## Sheets that contain boron and their layer spacing and energy above the bulk

The numbers below are calculated, not measured. They give layer spacing and energy above the bulk for 6 sheets that contain boron, from LDA runs in CP2K.

| crystal | form | layer spacing (Å) | energy above the bulk (J/m²) |
|---|---|---|---|
| B4PN3 | 2 layers | 3.50 | 0.200 |
| B2TeC | 2 layers | 6.25 | 0.558 |
| GaB3AsN3 | 2 layers | 6.65 | 0.278 |
| BAs | 2 layers | 3.63 | 0.164 |
| BN | 3 layers | 3.24 | 0.187 |
| NiBBiN | 2 layers | 7.79 | 0.485 |

For energy above the bulk, B2TeC is at the top with 0.558 J/m². BAs is at the bottom with 0.164 J/m². Crystals with a larger layer spacing mostly have a higher energy above the bulk as well. It's a tendency, not a rule. Compare GaB3AsN3 with B2TeC. GaB3AsN3 has a larger layer spacing (6.65 Å against 6.25 Å). Its energy above the bulk, though, is lower: 0.278 J/m² against 0.558 J/m².